**Effective electron mass, mean nearest-neighbour distance and density across a set of crystals that contain indium**

For 9 crystals that contain indium, the effective electron mass, mean nearest-neighbour distance and density were calculated with PBEsol using Quantum ESPRESSO 7.5, and the results are collected in the following table. The mean atomic mass given in the table is not a calculated result but follows directly from the chemical formula.

| crystal | electron mass (mₑ) | mean nearest-neighbour distance (Å) | mean atomic mass (u) | density (g/cm³) |
|---|---|---|---|---|
| InPN2O (Cm) | 0.446 | 1.72 | 38.0 | 4.763 |
| YZn2InSi2N6 (P1) | 0.270 | 1.85 | 39.6 | 5.473 |
| HfIn2GeO7 (Cm) | 0.364 | 1.89 | 53.9 | 6.407 |
| AlInO3 (R3c) | 0.287 | 1.93 | 38.0 | 6.193 |
| Sc2InN3 (P3m1) | 0.274 | 2.10 | 41.1 | 4.679 |
| Sc4GaInN6 (Pm) | 0.438 | 2.20 | 37.4 | 5.583 |
| YAlIn2N4 (Pmm2) | 0.092 | 2.22 | 50.2 | 6.878 |
| ScInN2 (Pm) | 0.381 | 2.25 | 46.9 | 6.591 |
| YScIn2N4 (I-4m2) | 0.197 | 2.26 | 52.4 | 6.861 |

The two ends of the range in density are marked by YAlIn2N4, with 6.878 g/cm³, and by Sc2InN3, with 4.679 g/cm³. On the whole, the density follows the mean nearest-neighbour distance, with crystals of larger mean nearest-neighbour distance mostly showing a higher density. A counterexample is provided by Sc2InN3, whose mean nearest-neighbour distance of 2.10 Å is larger than the 1.85 Å of YZn2InSi2N6, while its density of 4.679 g/cm³ is lower than that of YZn2InSi2N6, which is 5.473 g/cm³. Although the mean nearest-neighbour distance of Sc4GaInN6 (2.20 Å) is close to that of YAlIn2N4 (2.22 Å), the density is 5.583 g/cm³ for the one and 6.878 g/cm³ for the other.